This section collects density, mean nearest-neighbour distance and band gap for 11 crystals that contain oxygen. The values are results of PBEsol calculations carried out with VASP.

| crystal | structure | density (g/cm³) | mean nearest-neighbour distance (Å) | band gap (eV) |
|---|---|---|---|---|
| MoSeO | P4/nmm | 7.10 | 2.281 | 0.000 |
| BiSbO4 | P-4m2 | 8.61 | 2.180 | 0.000 |
| Y4MgP4O | P-43m | 4.12 | 2.295 | 0.000 |
| Hf2GeO3 | P-6m2 | 10.10 | 2.263 | 0.000 |
| Sr2TaGaO6 | P4/mbm | 7.08 | 2.088 | 1.617 |
| SiGeSn6O16 | Immm | 6.57 | 1.941 | 1.022 |
| YScIn2O6 | P-3m1 | 5.67 | 2.126 | 2.019 |
| ScMn2BiO6 | R3 | 6.73 | 2.021 | 0.000 |
| Ca2LaRuO6 | R-3 | 5.00 | 2.074 | 0.323 |
| YBiO3 | P3m1 | 8.04 | 2.307 | 2.332 |
| Sr2TaInO6 | Fm-3m | 6.91 | 2.168 | 4.209 |

No clear connection between the band gap and the density can be seen in these data.